# Calculated band gap and mean nearest-neighbour distance, crystals of space group C2/m that contain oxygen

Here we collect band gap and mean nearest-neighbour distance of 11 crystals of space group C2/m that contain oxygen, each value calculated with PBE using the unnamed code.

```
crystal	band gap (eV)	mean nearest-neighbour distance (Å)
VO2	0.0	1.811
Cr2FeAuO4	0.0	1.975
Na2CoRuO4	0.0	2.132
Ca2HfRuO6	0.0	2.080
La4NiPdO8	0.0	2.145
Na7InO4	0.0	2.200
Li4MnCo3O8	0.0	1.976
V2Cd2O7	2.5	1.816
NaLiCO3	4.2	1.592
MgSiO3	4.5	1.711
Li2CO3	4.5	1.554
```

The table shows the band gap mostly running against the mean nearest-neighbour distance: larger mean nearest-neighbour distance, smaller band gap. Compare V2Cd2O7 with VO2: the mean nearest-neighbour distance of V2Cd2O7 is larger (1.816 Å against 1.811 Å), and still its band gap is larger, at 2.5 eV against 0.0 eV.